### Crystals that contain silicon: band gap, formation energy and density

Calculated with PBE+D3 in Quantum ESPRESSO 7.5, the band gap, formation energy and density of 6 crystals that contain silicon are collected in the table below.

| crystal | structure | band gap (eV) | formation energy (eV/atom) | density (g/cm³) |
|---|---|---|---|---|
| SiO2 | P4_12_12 | 5.7 | -2.8021 | 2.349 |
| SiO2 | P3_221 | 5.8 | -2.8107 | 2.599 |
| Si5C3 | P-43m | 0.0 | 0.1497 | 2.917 |
| Mg2SiO4 | spinel | 4.9 | -2.8470 | 3.500 |
| Mg4SiSnO8 | F-43m | 3.1 | -2.5555 | 4.166 |
| SiO2 | rutile | 5.3 | -2.6902 | 4.192 |

The highest formation energy in the table belongs to Si5C3 (0.1497 eV/atom), the lowest to Mg2SiO4 (-2.8470 eV/atom). Taken over the whole table, a smaller band gap is mostly found together with a higher formation energy. An exception is SiO2 (P4_12_12) against Mg2SiO4: SiO2 (P4_12_12) has the higher formation energy of the two (-2.8021 eV/atom against -2.8470 eV/atom), yet its band gap of 5.7 eV is larger than that of Mg2SiO4 (4.9 eV).